Listed here are 17 crystals that contain niobium with their Poisson's ratio and elastic constant C11. These are calculated values, obtained with PET-OMAD-S in UPET 0.3.1, not measurements.

```
crystal        structure  Poisson's ratio  C11 (GPa)
HfNb3B8           P6/mmm           0.1988        545
Ta2Nb2VN5          P-6m2           0.2322        557
Ba2TiNbO6          Fm-3m           0.2464        313
TaNbRh6           P4/mmm           0.2588        481
NbVC2             P4/mmm           0.2643        485
Zr2Ti4NbN7          R-3m           0.2645        435
Hf2TiNb3N6          P3m1           0.2717        461
Nb4CN3            P4/mmm           0.2885        497
NbRhSi      half-Heusler           0.3022        278
Nb3Os              Pm-3n           0.3081        363
Ta2NbMoC2           P3m1           0.3184        417
NbSiC2               R3m           0.3253        330
NbWMo2             F-43m           0.3407        390
NbNiRuSi2          I-4m2           0.3448        266
Nb2C               P-3m1           0.3530        345
TiNbRu2          Heusler           0.3565        306
Nb3Au              Pm-3n           0.3597        307
```

Among these crystals the Poisson's ratio is highest for Nb3Au and lowest for HfNb3B8, with values of 0.3597 and 0.1988. Broadly, the elastic constant C11 moves against the Poisson's ratio: a higher Poisson's ratio mostly goes with a lower elastic constant C11. Compare Nb4CN3 with Ba2TiNbO6: the Poisson's ratio of Nb4CN3 is higher (0.2885 against 0.2464), while its elastic constant C11 is higher (497 GPa against 313 GPa). This runs against the tendency. These results do not tell us whether every crystal here can be made. A few of them exist only on paper.